Table of density and formation energy for crystals of space group F222

The table below covers 12 crystals of space group F222. Its columns give the density and formation energy. None of these values was measured. They come from PBE calculations in the unnamed code. The mean atomic mass is listed for comparison. It is worked out from the formula alone.

```json
[
  {"crystal": "Ga2Si3Ge", "density (g/cm³)": 4.7, "mean atomic mass (u)": 49.4, "formation energy (eV/atom)": 0.229},
  {"crystal": "Ta2Si3Ge", "density (g/cm³)": 8.7, "mean atomic mass (u)": 86.5, "formation energy (eV/atom)": 0.210},
  {"crystal": "ZnCdBi4", "density (g/cm³)": 8.3, "mean atomic mass (u)": 169.0, "formation energy (eV/atom)": 0.092},
  {"crystal": "ZnCdSb4", "density (g/cm³)": 6.0, "mean atomic mass (u)": 110.8, "formation energy (eV/atom)": 0.005},
  {"crystal": "ZnCdP4", "density (g/cm³)": 4.0, "mean atomic mass (u)": 50.3, "formation energy (eV/atom)": -0.163},
  {"crystal": "TiVSi2Ge2", "density (g/cm³)": 5.8, "mean atomic mass (u)": 50.0, "formation energy (eV/atom)": -0.367},
  {"crystal": "TiTaSi2Ge2", "density (g/cm³)": 7.8, "mean atomic mass (u)": 71.7, "formation energy (eV/atom)": -0.397},
  {"crystal": "TiNbSi2Ge2", "density (g/cm³)": 6.2, "mean atomic mass (u)": 57.0, "formation energy (eV/atom)": -0.451},
  {"crystal": "TiSiGe", "density (g/cm³)": 5.4, "mean atomic mass (u)": 49.5, "formation energy (eV/atom)": -0.466},
  {"crystal": "TaNbSi4", "density (g/cm³)": 7.2, "mean atomic mass (u)": 64.4, "formation energy (eV/atom)": -0.490},
  {"crystal": "Sc2Ta2GaAs", "density (g/cm³)": 9.0, "mean atomic mass (u)": 99.4, "formation energy (eV/atom)": -0.512},
  {"crystal": "TiTaSi4", "density (g/cm³)": 6.5, "mean atomic mass (u)": 56.9, "formation energy (eV/atom)": -0.521}
]
```

Crystals with a higher density tend to have a higher mean atomic mass as well. Compare TiTaSi2Ge2 with ZnCdSb4. The density is 7.8 g/cm³ for TiTaSi2Ge2 and 6.0 g/cm³ for ZnCdSb4. By the tendency, you would expect the opposite of what we find: the mean atomic mass of TiTaSi2Ge2 is lower, 71.7 u against 110.8 u.

The less dense crystal here is ZnCdSb4, even though its atoms weigh more. They simply take up more room, with 30.61 Å³ per atom instead of the 15.34 Å³ found in TiTaSi2Ge2. Density is mass over volume, and the volume wins in this case. In the series TiVSi2Ge2 5.8 g/cm³, TiNbSi2Ge2 6.2 g/cm³, TiTaSi2Ge2 7.8 g/cm³, one element moves down its group. The density goes up every time.